Worked example: gap between filled and empty levels and maximum atomic spin moment of point defects in crystals that contain silicon

The table below lists the calculated gap between filled and empty levels and maximum atomic spin moment of 8 point defects in crystals that contain silicon, obtained with HSE06+D3(BJ) in VASP. These values were computed on structures relaxed beforehand with PBEsol.

<table>
<tr><th>crystal</th><th>crystal structure</th><th>defect</th><th>gap between filled and empty levels (eV)</th><th>max. spin moment of an atom (μB)</th></tr>
<tr><td>Si4SnC5</td><td>I-4</td><td>Si vacancy, cell of 29 atoms</td><td>1.15</td><td>0.390</td></tr>
<tr><td>Si2PbC3</td><td>P6_3mc</td><td>Pb vacancy, cell of 35 atoms</td><td>0.00</td><td>0.376</td></tr>
<tr><td>Si5GeN8</td><td>R-3m</td><td>C-doped, cell of 28 atoms</td><td>0.00</td><td>0.355</td></tr>
<tr><td>MgSiN2</td><td>Pna2_1</td><td>Ag-doped, cell of 32 atoms</td><td>0.50</td><td>0.296</td></tr>
<tr><td>Si2GeO6</td><td>C2</td><td>Al-doped, cell of 36 atoms</td><td>0.62</td><td>0.255</td></tr>
<tr><td>Si3Ge3N8</td><td>P-6</td><td>In-doped, cell of 28 atoms</td><td>0.00</td><td>0.198</td></tr>
<tr><td>Si3N4</td><td>P31c</td><td>S-doped, cell of 28 atoms</td><td>0.60</td><td>0.124</td></tr>
<tr><td>SiGe5N8</td><td>F-43m</td><td>Ga-doped, cell of 28 atoms</td><td>0.00</td><td>0.116</td></tr>
</table>

Averaged over the 4 crystals that contain germanium, the gap between filled and empty levels comes to 0.15 eV, compared with 0.56 eV for the rest. Comparing maximum atomic spin moment with gap between filled and empty levels row by row, no consistent pattern appears.